## Calculated work function and mean nearest-neighbour distance for films that contain nickel

Calculated work function and mean nearest-neighbour distance for 10 films that contain nickel are tabulated here. Method: PBEsol, program: Quantum ESPRESSO 7.5.

| crystal | crystal structure | film | work function (eV) | mean nearest-neighbour distance (Å) |
|---|---|---|---|---|
| CoNiSi2Ge2(11-20) | R-3m | 7.7 Å | 4.92 | 2.33 |
| NiPdGe2(100) | Pmn2_1 | 7.0 Å | 4.55 | 2.36 |
| Ti2NiPtGe2(11-20) | R3m | 6.1 Å | 4.34 | 2.39 |
| Fe2CoNi(110) | – | 8 Å, Ni at the surface | 4.84 | 2.40 |
| ZnGa4Ni(100) | C2/m | 10.0 Å | 4.30 | 2.41 |
| BaNiAgP2(100) | I-4m2 | 4.1 Å | 4.40 | 2.42 |
| MnFe2NiPt2(110) | P4/mmm | 3.8 Å | 4.97 | 2.46 |
| ZnNiSb(110) | half-Heusler | 10.3 Å | 4.63 | 2.49 |
| NiCu2Ag(100) | I-4m2 | 5.5 Å | 4.81 | 2.53 |
| In2NiCu2Au(11-20) | P3m1 | 8.8 Å | 4.46 | 2.58 |

In this set, the mean nearest-neighbour distance does not follow the work function in any clear way.